A table of maximum shift of a host atom, defect formation energy and outward shift of the neighbours for magnesium vacancies

The values in the table below are the maximum shift of a host atom, defect formation energy and outward shift of the neighbours of 6 magnesium vacancies, calculated with PBE using Quantum ESPRESSO.

```
crystal   crystal structure                                                               defect  max. shift of a host atom (Å)  defect formation energy (eV)  mean outward shift of neighbours (Å)
MgZnO2                 R-3m                                         Mg vacancy, cell of 27 atoms                          0.192                         6.973                                   0.2
MgF2               P4_2/mnm                                         Mg vacancy, cell of 23 atoms                          0.187                         1.970                                   0.2
MgCdS2                 R-3m                                         Mg vacancy, cell of 27 atoms                          0.172                         4.689                                   0.2
MgCu2O4              I4_1/a                                         Mg vacancy, cell of 27 atoms                          0.213                         8.383                                   0.1
MgZnCdO3              P-3m1                                         Mg vacancy, cell of 47 atoms                          0.172                         7.405                                   0.1
MgZnF4                 Cmmm  Mg vacancy, −2% biaxial strain in the (001) plane, cell of 23 atoms                          0.162                        11.729                                   0.1
```

The highest defect formation energy belongs to the Mg vacancy in MgZnF4 and the lowest defect formation energy belongs to the Mg vacancy in MgF2, with values of 11.729 eV and 1.970 eV. The outward shift of the neighbours tends to move opposite to the defect formation energy, in the sense that crystals whose defect formation energy is higher mostly have a smaller outward shift of the neighbours. The mean defect formation energy is 8.702 eV for the 3 crystals that contain zinc and 5.014 eV for all the others. These are neutral defects, and their energies assume the atoms are exchanged with the pure elements.